Calculated band gap on the k-point mesh and maximum atomic spin moment of crystals that contain chromium

We calculated the band gap on the k-point mesh and maximum atomic spin moment of 17 crystals that contain chromium with r2SCAN, using VASP 6.6.1, and collected the results in this table. The crystal structures were relaxed with PBE+U before these calculations. Zero stands for any gap under 0.1 eV.

```
crystal      structure  gap on the k-point mesh (eV)  max. spin moment of an atom (μB)
CrAgMo2O8         C2/c                           1.4                              2.81
Cr2In2O7          R-3m                           0.0                              2.83
CrNiBi2O6         C2/c                           0.0                              2.29
Cr2Co3BiO8        R-3m                           0.0                              2.66
MgCrFeO4          C2/c                           1.2                              4.13
CrCo6O8            P-1                           0.0                              2.68
HfCr4Sn5O15         Cm                           0.0                              2.83
CrSeO3F         P2_1/c                           2.1                              2.87
Li2Cr3O7        P2_1/m                           0.0                              2.19
Sr3CrRhO6         R-3c                           1.9                              2.88
Na2ZnCrF7         Imma                           3.2                              2.88
Na2TaCr3O8        R-3m                           1.9                              2.93
RbCrTe2O8         P321                           1.7                              2.83
KLi2CrO3          Pnma                           0.4                              2.88
Ca6CrCo3O12        R32                           1.1                              2.82
CsCrTe2O6       P6_3mc                           2.3                              2.87
Zn2CrGaO5     P6_3/mmc                           1.8                              2.99
```

Among these, MgCrFeO4 has the largest maximum atomic spin moment (4.13 μB) and Li2Cr3O7 has the smallest maximum atomic spin moment (2.19 μB). Crystals with a larger band gap on the k-point mesh tend to have a larger maximum atomic spin moment as well. Not every pair fits. The band gap on the k-point mesh of CsCrTe2O6 is larger than that of MgCrFeO4 (2.3 eV against 1.2 eV), and still the maximum atomic spin moment of CsCrTe2O6 is smaller (2.87 μB against 4.13 μB).